The following table contains calculated values: the change in volume per atom and distance to the site's neighbours of 10 tin-doped crystals that contain phosphorus, obtained with MACE-MPA-0 in MACE 0.3.16.

```
crystal     crystal structure                      defect  change in volume (%)  mean distance to neighbours (Å)
In2AsP                   R-3m  Sn-doped, cell of 28 atoms                  2.76                           3.0782
Al6As5P                    Cm  Sn-doped, cell of 24 atoms                  2.12                           2.6486
Al2InP3                  P3m1  Sn-doped, cell of 24 atoms                  1.96                           2.5679
Ga2AsP                    R3m  Sn-doped, cell of 32 atoms                  1.26                           2.6102
AlGaAsP                   R3m  Sn-doped, cell of 28 atoms                  1.16                           2.5874
Al3GaB2P6                  Cm  Sn-doped, cell of 36 atoms                  1.09                           2.4854
In4Sb3P                 P-43m  Sn-doped, cell of 32 atoms                  0.44                           2.8170
CdSiP2                  I-42d  Sn-doped, cell of 32 atoms                  0.37                           2.6649
GaIn3P4                  Amm2  Sn-doped, cell of 32 atoms                 -0.02                           2.5711
Al3In3AsP5               P3m1  Sn-doped, cell of 48 atoms                 -0.15                           2.5909
```

The distance to the site's neighbours ranges from 2.4854 Å for Sn-doped Al3GaB2P6 to 3.0782 Å for Sn-doped In2AsP. Sorting the crystals by distance to the site's neighbours gives no recognizable order in the change in volume per atom. For the 5 crystals that contain aluminium, the distance to the site's neighbours averages 2.5760 Å, against 2.7483 Å for the other crystals. Sn-doped Al2InP3 (distance to the site's neighbours 2.5679 Å, change in volume per atom 1.96 %) and Sn-doped GaIn3P4 (distance to the site's neighbours 2.5711 Å, change in volume per atom -0.02 %) agree closely in the first property and differ clearly in the second.